Formation energy, mean nearest-neighbour distance and density across crystals that contain titanium

Calculations with optB88-vdW in SIESTA supplied the formation energy, mean nearest-neighbour distance and density for the 9 crystals that contain titanium listed here. The mean atomic mass is included for reference. It depends only on the formula and not on any calculation.

```
crystal,formation energy (eV/atom),mean nearest-neighbour distance (Å),mean atomic mass (u),density (g/cm³)
ZrTi3O8 (C2/m),-3.502,1.977,30,4.5
SrTiO3 (cubic perovskite),-3.636,2.128,37,5.0
Ti3Si4Ge2 (C222),-0.386,2.609,45,4.9
TiCoSi (P-62m),-0.752,2.423,45,5.7
HfTiO4 (P2/c),-3.613,1.961,48,6.2
TiNiSiGe (Pmn2_1),-0.319,2.422,52,6.0
TiGe2 (I4/mmm),-0.180,2.767,64,6.3
TiTa2Si4Ge2 (C222),-0.317,2.614,74,8.0
TiSnAs2Se2 (Imm2),-0.412,2.637,79,5.6
```

Of all the entries, TiGe2 shows the highest formation energy and SrTiO3 the lowest: −0.180 eV/atom against −3.636 eV/atom. A higher formation energy usually goes along with a larger mean nearest-neighbour distance, although the pattern is not strict. One departure from the rule concerns TiNiSiGe and TiSnAs2Se2. Although TiNiSiGe has the higher formation energy (−0.319 eV/atom, compared with −0.412 eV/atom), its mean nearest-neighbour distance of 2.422 Å is smaller than the 2.637 Å of TiSnAs2Se2.